Listed here are 12 crystals of space group Fm-3m that contain oxygen with their static permittivity and mean nearest-neighbour distance, calculated at the PBEsol level using VASP.

```
crystal    static relative permittivity  mean nearest-neighbour distance (Å)
Ba2ZrPbO6                          48.9                                 2.27
Rb2NbSbO6                          24.8                                 2.17
Ba2MgWO6                           21.4                                 2.13
Sr6GeO8                            15.3                                 2.27
Cs2NbSbO6                          43.7                                 2.21
Ba2ZrHfO6                          52.2                                 2.25
Sr2HfSiO6                          21.6                                 2.02
Sr2NbAlO6                          27.0                                 2.08
Ba2LiReO6                          24.4                                 2.12
Sr6TiO8                            21.4                                 2.28
Ca6ZrO8                            13.8                                 2.25
Ba2LuTaO6                          49.3                                 2.20
```

The mean nearest-neighbour distance does not follow the static permittivity in any evident way here. Of the crystals in the table, Sr6TiO8 has the largest mean nearest-neighbour distance (2.28 Å) and Sr2HfSiO6 the smallest (2.02 Å).